We ran PBE calculations in VASP for 8 crystals of space group C2/m that contain oxygen. The table shows the resulting effective hole mass and effective electron mass. The column with mean atomic mass is not a result of the calculations. It follows directly from the formula.

| crystal | hole mass (mₑ) | mean atomic mass (u) | electron mass (mₑ) |
|---|---|---|---|
| Si6GeSnO16 | 1.3 | 25.7 | 0.410 |
| Zn2P2O7 | 1.4 | 27.7 | 0.414 |
| TaNbAl2O8 | 1.7 | 38.0 | 0.868 |
| MgCdSe2O8 | 1.9 | 35.2 | 0.412 |
| Zr3HfO8 | 2.0 | 48.3 | 0.865 |
| LiHf2BiO6 | 2.1 | 66.9 | 1.570 |
| Sr2ZrSnO6 | 2.2 | 48.1 | 0.491 |
| ZrO2 | 4.0 | 41.1 | 2.328 |

The effective electron mass is largest for ZrO2 (2.328 mₑ) and smallest for Si6GeSnO16 (0.410 mₑ). Compare the effective hole mass and effective electron mass columns. Mostly, where the effective hole mass is larger, the effective electron mass is larger too. The trend is not strict. For Sr2ZrSnO6 the effective hole mass is 2.2 mₑ, for TaNbAl2O8 it is 1.7 mₑ. So Sr2ZrSnO6 has the larger effective hole mass. But the effective electron mass of Sr2ZrSnO6 (0.491 mₑ) is smaller than that of TaNbAl2O8 (0.868 mₑ).